# Computed minimum direct gap, ionisation energy and electron affinity of films that contain sulfur

The following 8 films that contain sulfur were calculated with HSE06 in VASP 6.6.1. The table gives their minimum direct gap, ionisation energy and electron affinity. Before the present calculations, each structure was relaxed with PBEsol.

```
crystal         crystal structure                    film  minimum direct gap (eV)  ionisation energy (eV)  electron affinity (eV)
Zn2SeS(11-20)                 R3m                   7.8 Å                      3.3                    6.52                    3.17
ScInSeS(11-20)                  –  7 Å, Se at the surface                      1.9                    5.06                    3.30
PdSeS(010)                 P2_1/c                  11.5 Å                      0.8                    5.07                    4.73
NaBiS2(11-20)                R-3m                   8.0 Å                      2.7                    5.22                    2.67
SnPbSeS(11-20)                R3m                  12.6 Å                      1.8                    4.97                    3.32
AlAgS2(110)                 I-42d                   9.9 Å                      3.2                    6.78                    3.64
GeSnTeS(11-20)                R3m                   8.2 Å                      1.2                    4.90                    3.79
Ge3TeSeS(010)                  Cm                   5.9 Å                      1.1                    4.93                    4.07
```

- At 3.3 eV, the minimum direct gap of Zn2SeS(11-20) is the largest in the set. The minimum direct gap of PdSeS(010), 0.8 eV, is the smallest.
- As a rule, the minimum direct gap falls as the electron affinity rises, although individual crystals deviate.
- Compare AlAgS2(110) and ScInSeS(11-20): the electron affinity is 3.64 eV for AlAgS2(110) and 3.30 eV for ScInSeS(11-20), so AlAgS2(110) has the larger electron affinity. Its minimum direct gap is nevertheless larger, at 3.2 eV against 1.9 eV.